## Computed lattice parameter a and elastic constant C44 for crystals with the fluorite structure

Listed here are 8 crystals with the fluorite structure together with their lattice parameter a and elastic constant C44, which were computed with r2SCAN using GPAW.

```
crystal  a (Å)  C44 (GPa)
BaCl2     7.35       10.3
CaCl2     6.70        6.4
PtSn2     6.48       23.8
NiSi2     5.40       86.0
PbCl2     6.99        8.0
CoGe2     5.60       42.8
IrSi2     5.68       37.3
SrCl2     6.99       10.1
```

The lattice parameter a is largest for BaCl2, at 7.35 Å, and smallest for NiSi2, at 5.40 Å. In general, a higher elastic constant C44 goes along with a smaller lattice parameter a in this set. The tendency does not hold for every pair. BaCl2 has the higher elastic constant C44 (10.3 GPa against 6.4 GPa for CaCl2), yet its lattice parameter a of 7.35 Å is larger than that of CaCl2, at 6.70 Å. The 4 crystals that contain chlorine have a mean lattice parameter a of 7.01 Å, while the remaining ones average 5.79 Å.